This log entry collects the minimum optical phonon frequency, elastic constant C12, maximum zone-centre phonon frequency without LO shift and elastic constant C11 of 13 crystals of space group Pm-3m, calculated at the MACE-MPA-0 level in MACE 0.3.16.

| crystal | min. optical phonon at Γ (cm⁻¹) | C12 (GPa) | max. phonon at Γ, no LO shift (cm⁻¹) | C11 (GPa) |
|---|---|---|---|---|
| Sc3GaN | 167.94 | 65.1 | 430.8 | 214.20 |
| TiNb3N4 | -111.61 | 150.0 | 450.9 | 609.20 |
| Hf3NbO8 | -228.67 | 105.2 | 663.5 | 580.35 |
| SnPb3O | -53.38 | 47.2 | 85.0 | 98.33 |
| Ti3AlC | 180.15 | 95.9 | 558.3 | 280.72 |
| Y3GaO | 120.35 | 45.3 | 377.9 | 150.23 |
| NiRu3Si8 | 55.33 | 171.3 | 350.4 | 156.08 |
| CaAl6 | -100.56 | 19.2 | 438.5 | 58.41 |
| Eu3CoO4 | -125.27 | 44.6 | 308.8 | 204.52 |
| Cr3AlN | 79.78 | 141.9 | 580.0 | 368.49 |
| GdNi3B | -75.42 | 77.8 | 517.7 | 240.32 |
| Sc3InN | 137.07 | 61.7 | 378.4 | 178.52 |
| Nb3AlN4 | -334.92 | 198.9 | 497.9 | 547.50 |

TiNb3N4 has the highest elastic constant C11 of the set, 609.20 GPa, while the lowest elastic constant C11 is that of CaAl6, 58.41 GPa. On the whole, maximum zone-centre phonon frequency without LO shift and elastic constant C11 rise together. Where the maximum zone-centre phonon frequency without LO shift is higher, the elastic constant C11 is mostly higher too. Compared with Eu3CoO4, CaAl6 has a higher maximum zone-centre phonon frequency without LO shift, 438.5 cm⁻¹ against 308.8 cm⁻¹, and nevertheless a lower elastic constant C11, 58.41 GPa against 204.52 GPa. A further pair goes against the trend as well. Compared with TiNb3N4, Ti3AlC has the higher maximum zone-centre phonon frequency without LO shift, 558.3 cm⁻¹ against 450.9 cm⁻¹, but its elastic constant C11, at 280.72 GPa, is lower than the 609.20 GPa of TiNb3N4. The 3 crystals that contain niobium have a mean elastic constant C11 of 579.02 GPa, against 194.98 GPa for the rest. In this table, a minus sign on a phonon frequency means that the frequency is imaginary, and with such a mode the structure cannot be stable in its present form.